For 13 crystals that contain phosphorus, the bulk modulus, shear modulus and transverse speed of sound below were computed with SevenNet-l3i5 using SevenNet.

```
crystal,bulk modulus (GPa),shear modulus (GPa),transverse speed of sound (km/s)
Al5AsP4 (Imm2),83.3,39.5,3.895
Al4P3N (P-43m),104.7,35.9,3.774
Ta2NbP3 (P-62m),199.1,122.3,3.593
MoP2 (C2/m),170.6,61.0,3.220
Mo3AsP2 (R32),188.2,68.7,2.984
GaInP2 (R3m),58.4,35.2,2.846
Al2Ga2As3P (Fmm2),68.1,32.0,2.803
TaWMo2As2P2 (Pmm2),168.0,70.3,2.643
TaWMo2As2P2 (Pm),162.0,68.0,2.603
In3As2P (Imm2),50.5,24.8,2.207
CdP4 (P2_1/c),56.5,16.3,2.088
CdGeAsP (R3m),45.8,16.6,1.879
Ni2PI (Pmn2_1),73.3,18.3,1.704
```

Of all entries, Ta2NbP3 has the highest shear modulus, at 122.3 GPa, while CdP4 has the lowest, at 16.3 GPa. Broadly, shear modulus and bulk modulus rise together, so a higher shear modulus usually means a higher bulk modulus. GaInP2 goes against this: its shear modulus is higher than that of Ni2PI (35.2 GPa against 18.3 GPa), yet its bulk modulus is lower (58.4 GPa against 73.3 GPa). The 3 crystals that contain tantalum have a mean shear modulus of 86.9 GPa, the others one of 34.8 GPa.